The effective electron mass and band gap of 6 crystals that contain sulfur were calculated with PBE in VASP, and the results are collected in the following table. We start from structures that had already been relaxed with rVV10. Only the mean atomic mass does not stem from the calculations, since the formula already determines it.

| crystal | structure | mean atomic mass (u) | electron mass (mₑ) | band gap (eV) |
|---|---|---|---|---|
| Sc2Ge2S5 | P-3m1 | 43.9 | 0.37 | 1.0 |
| GeSnS2 | Pmn2_1 | 63.9 | 0.36 | 0.9 |
| Pb2SeS | Amm2 | 131.4 | 0.16 | 0.8 |
| InGe2SbS5 | P3m1 | 60.2 | 0.45 | 0.8 |
| Ge4TeSe2S | Pm | 76.0 | 0.23 | 0.7 |
| Ge2Pb2TeSe2S | Pm | 109.7 | 0.36 | 0.5 |

Of all the crystals in the table, InGe2SbS5 has the largest effective electron mass, 0.45 mₑ, and Pb2SeS the smallest, 0.16 mₑ. Broadly speaking, the crystals with a larger effective electron mass are those with a lower mean atomic mass, though the link is a tendency rather than a rule. A case that runs against it is InGe2SbS5, whose effective electron mass of 0.45 mₑ exceeds the 0.37 mₑ of Sc2Ge2S5, while its mean atomic mass of 60.2 u is higher than the value for Sc2Ge2S5, 43.9 u. Among the crystals, 3 contain selenium. Their mean effective electron mass is 0.25 mₑ, against 0.39 mₑ for the others.